### A table of distance to the site's neighbours and change in volume per atom for aluminium-doped crystals

The table below lists the distance to the site's neighbours and change in volume per atom of 10 aluminium-doped crystals. All values were calculated with PET-MAD-S 1.6 using UPET.

```
crystal      crystal structure                                                                defect  mean distance to neighbours (Å)  change in volume (%)
TaSiC2                  P6_3mc                                            Al-doped, cell of 32 atoms                             2.03                 0.931
Si5Ge2C3                    Cm                                            Al-doped, cell of 30 atoms                             2.09                 0.926
Nb3Si                    Pm-3n                                            Al-doped, cell of 32 atoms                             2.90                 0.625
MgZn3Se3S                   Pm                                            Al-doped, cell of 32 atoms                             2.43                 0.244
ZnSiN2                     R3m  Al-doped, −1.6% biaxial strain in the (0001) plane, cell of 28 atoms                             1.79                 0.138
GaMo3                    Pm-3n                                            Al-doped, cell of 32 atoms                             2.77                 0.050
Th2Sn3Bi3                 R-3m                                            Al-doped, cell of 32 atoms                             3.35                -0.095
Pt2SiGe                     Pm                                            Al-doped, cell of 32 atoms                             2.67                -0.437
Ge4Sn3Te6Se                 Cm                                            Al-doped, cell of 42 atoms                             2.95                -1.135
Ag5Pb2O6                 P-31m                                            Al-doped, cell of 26 atoms                             1.97                -6.408
```

Of all the crystals listed, Al-doped Th2Sn3Bi3 has the largest distance to the site's neighbours, at 3.35 Å. The smallest distance to the site's neighbours belongs to Al-doped ZnSiN2, at 1.79 Å. Knowing the change in volume per atom of a crystal here tells us little about its distance to the site's neighbours.